# Computed minimum optical phonon frequency and volume per atom for crystals of two elements

For 6 crystals of two elements, the minimum optical phonon frequency and volume per atom were calculated with WC using GPAW and are given below.

| crystal | structure | min. optical phonon at Γ (cm⁻¹) | volume per atom (Å³) |
|---|---|---|---|
| ZrZn3 | Cu3Au type | 110.5 | 16.1 |
| PtS | P4_2/mmc | 105.3 | 18.4 |
| Si5Ge3 | Amm2 | 73.6 | 21.1 |
| Na3Au | Fm-3m | 68.6 | 23.9 |
| Si3Ge | P2_1/m | 59.0 | 20.7 |
| CaCl2 | Pnnm | 38.7 | 27.5 |

Crystals with a larger volume per atom tend to have a lower minimum optical phonon frequency. Compared with Si3Ge, Si5Ge3 has a larger volume per atom, 21.1 Å³ against 20.7 Å³, and nevertheless a higher minimum optical phonon frequency, 73.6 cm⁻¹ against 59.0 cm⁻¹. CaCl2 has the largest volume per atom in the table at 27.5 Å³, while ZrZn3 has the smallest at 16.1 Å³.